**Point defects in crystals that contain indium compared by maximum atomic spin moment and density of states near the Fermi level**

The table below lists the maximum atomic spin moment and density of states near the Fermi level of 8 point defects in crystals that contain indium, all calculated with PBEsol in VASP 6.6.1.

<table>
<tr><th>crystal</th><th>crystal structure</th><th>defect</th><th>max. spin moment of an atom (μB)</th><th>DOS within 0.4 eV of the Fermi level (states/eV per atom)</th></tr>
<tr><td>In</td><td>I4/mmm</td><td>12.5% Gd</td><td>6.8</td><td>0.7</td></tr>
<tr><td>LiInAg2</td><td>Heusler</td><td>Mn-doped, cell of 32 atoms</td><td>3.9</td><td>0.3</td></tr>
<tr><td>MnInO3</td><td>P6_3/mmc</td><td>12.5% Sn</td><td>3.8</td><td>0.2</td></tr>
<tr><td>MnAlIn</td><td>Fmmm</td><td>25% Ge</td><td>1.8</td><td>0.6</td></tr>
<tr><td>InPd5As</td><td>P4/mmm</td><td>Co-doped, cell of 28 atoms</td><td>1.2</td><td>0.3</td></tr>
<tr><td>ScInCo6N2</td><td>P4/mmm</td><td>N vacancy, cell of 39 atoms</td><td>1.0</td><td>0.8</td></tr>
<tr><td>In2CuO4</td><td>spinel</td><td>Ge-doped, cell of 28 atoms</td><td>0.5</td><td>0.5</td></tr>
<tr><td>Li2InNi</td><td>F-43m</td><td>12.5% Co</td><td>0.1</td><td>0.5</td></tr>
</table>

Knowing the density of states near the Fermi level of a crystal here says little about its maximum atomic spin moment. The N vacancy in ScInCo6N2 tops the list for density of states near the Fermi level with 0.8 states/eV per atom, while MnInO3 with 12.5% Sn comes last with 0.2 states/eV per atom.